Calculated band gap, lattice parameter a and lattice parameter b for crystals of space group P2/m that contain sulfur

The band gap, lattice parameter a and lattice parameter b of 7 crystals of space group P2/m that contain sulfur follow. They were calculated with the unnamed plane-wave code, using r2SCAN+D3(BJ)-ATM.

| crystal | band gap (eV) | a (Å) | b (Å) |
|---|---|---|---|
| NbSnS4 | 0.0 | 5.805 | 3.537 |
| TaSnS4 | 0.0 | 5.823 | 3.529 |
| ZrPtSe2S2 | 0.7 | 6.098 | 3.694 |
| HfPtSe2S2 | 0.8 | 6.103 | 3.669 |
| ZrPtS4 | 0.9 | 5.836 | 3.619 |
| SnSeS | 1.1 | 6.167 | 3.748 |
| ZrHfS4 | 1.3 | 5.899 | 3.655 |

In most cases a larger lattice parameter a goes with a larger lattice parameter b. This is a tendency, not a law. Not every pair fits. For TaSnS4 the lattice parameter a is 5.823 Å and the lattice parameter b is 3.529 Å. For NbSnS4 they are 5.805 Å and 3.537 Å. The lattice parameter b of TaSnS4 is smaller, although its lattice parameter a is larger. Split the table. The 3 crystals that contain selenium average 6.123 Å in lattice parameter a. The others average 5.841 Å. The lattice parameter a ranges from 5.805 Å for NbSnS4 to 6.167 Å for SnSeS.